Calculations with GFN1-xTB in tblite have now been completed for 10 crystals that contain hafnium, and the table presents the resulting minimum direct gap, volume per atom and density.

| crystal | minimum direct gap (eV) | volume per atom (Å³) | density (g/cm³) |
|---|---|---|---|
| HfSi4GeN8 (R3m) | 1.8 | 9.66 | 5.8 |
| Zr3HfSe8 (P1) | 0.6 | 23.71 | 6.3 |
| HfW3S8 (P-6m2) | 0.5 | 18.09 | 7.5 |
| Zr3HfS8 (P-4m2) | 0.7 | 21.04 | 4.7 |
| HfSi5Ge2C4 (Pmm2) | 0.2 | 15.09 | 4.7 |
| HfSi5N8 (R-3m) | 1.5 | 9.41 | 5.4 |
| HfSi4GeN8 (I-4) | 2.2 | 11.31 | 5.0 |
| ZrHfSi4N8 (Pm) | 1.5 | 12.90 | 4.5 |
| Zr3HfSe8 (I-42m) | 0.5 | 24.23 | 6.2 |
| HfSi2N4 (Imma) | 0.8 | 9.93 | 6.9 |

The table shows a tendency for the volume per atom to decrease as the minimum direct gap increases, though not without exceptions. One departure from the trend concerns Zr3HfSe8 (P1) and HfSi5Ge2C4. With a minimum direct gap of 0.6 eV, Zr3HfSe8 (P1) lies above HfSi5Ge2C4 at 0.2 eV, but its volume per atom, 23.71 Å³, is larger than that of HfSi5Ge2C4, 15.09 Å³.